The minimum direct gap and formation energy in this table rest on calculations with PBEsol in VASP 6.6.1 and cover 9 crystals that contain sulfur. The mean atomic mass does not come from the calculations. It follows from the formula.

```
crystal            mean atomic mass (u)  minimum direct gap (eV)  formation energy (eV/atom)
SrS2 (Immm)                        50.6                      1.5                      −1.396
Zr3TiS8 (I-42m)                    48.2                      0.7                      −1.331
Y3AgTeSeS3 (P-6)                   75.3                      1.6                      −1.154
HfTiSi2S8 (I-4m2)                  44.9                      1.1                      −0.945
RhSbS (P2_13)                      85.6                      1.1                      −0.652
Cd5PbS6 (P3m1)                     80.1                      1.2                      −0.553
CdPb4SeS4 (Cm)                    114.8                      0.7                      −0.530
GaCuS2 (P6_3/mmc)                  49.3                      0.5                      −0.387
Ge2SeS (Cm)                        64.1                      0.3                      −0.255
```

A larger minimum direct gap generally goes along with a lower formation energy in this table, although the trend is not strict. Cd5PbS6 runs against this trend. Its minimum direct gap is larger than that of Zr3TiS8 (1.2 eV against 0.7 eV), yet its formation energy is higher (−0.553 eV/atom against −1.331 eV/atom).

Whether all of these crystals can be made does not follow from such calculations. Some exist only on paper.